# Table of densities of states near the Fermi level for crystals of four elements

This table reports calculated densities of states near the Fermi level for 12 crystals of four elements. The calculations were made with PBEsol in CP2K. All structures had first been relaxed using r2SCAN. I obtained the mean atomic mass from the formula, not from the calculations. Calculations of this kind do not show whether all of these crystals can be made, and some of them exist only on paper.

| crystal | structure | mean atomic mass (u) | DOS within 0.2 eV of the Fermi level (states/eV per atom) |
|---|---|---|---|
| La2AlBiO6 | P4/mmm | 60.98 | 0.07 |
| CoIrSiGe | P2_1 | 87.97 | 0.34 |
| Ba2TiRuO6 | P4/mmm | 51.96 | 0.42 |
| ZrHfSnSe6 | P3m1 | 95.81 | 0.38 |
| Ti2Ta2NbC5 | R3m | 61.06 | 0.32 |
| TiNbAl5Cu | P4/mmm | 42.40 | 0.73 |
| TaCo3Ru3Mo | P-4m2 | 94.61 | 0.93 |
| Ni3IrSi2Ge2 | Pm | 71.22 | 0.29 |
| TaCrMo2P4 | Pmm2 | 68.59 | 0.48 |
| HfTa2NbC4 | C2/m | 85.17 | 0.30 |
| LuCoCuP2 | I-4m2 | 71.88 | 0.31 |
| Ti4Co4NiRu | P4/mmm | 58.70 | 0.97 |

At 0.97 states/eV per atom, the density of states near the Fermi level of Ti4Co4NiRu is the highest in the set. The lowest density of states near the Fermi level belongs to La2AlBiO6, with 0.07 states/eV per atom. The mean atomic mass does not follow the density of states near the Fermi level in any evident way here. The mean density of states near the Fermi level is 0.77 states/eV per atom for the 3 crystals that contain ruthenium and 0.36 states/eV per atom for the others.